For each of 8 point defects in crystals that contain nitrogen, the table gives the maximum shift of a host atom and gap between filled and empty levels as calculated with PBE in the unnamed plane-wave code.

```
crystal   crystal structure                                             defect  max. shift of a host atom (Å)  gap between filled and empty levels (eV)
ScN               rock salt                        N vacancy, cell of 31 atoms                          0.075                                      0.00
YSc4InN6                 C2  In-on-Sc antisite (site 1 of 4), cell of 36 atoms                          0.086                                      0.99
Sc3AlN4                C2/m  Al-on-Sc antisite (site 2 of 2), cell of 32 atoms                          0.123                                      0.50
Y2Sc3N5              I4/mmm         N vacancy (next to 6 Sc), cell of 49 atoms                          0.115                                      0.00
AlN                P6_3/mmc                   N interstitial, cell of 49 atoms                          0.682                                      0.52
BN              zinc blende                        N vacancy, cell of 31 atoms                          0.056                                      0.00
GaAlN2                   Cm  Ga-on-Al antisite (site 3 of 3), cell of 48 atoms                          0.060                                      2.69
YSc3AlN5                R3m                   N interstitial, cell of 31 atoms                          0.652                                      0.00
```

There is no evident connection here between maximum shift of a host atom and gap between filled and empty levels.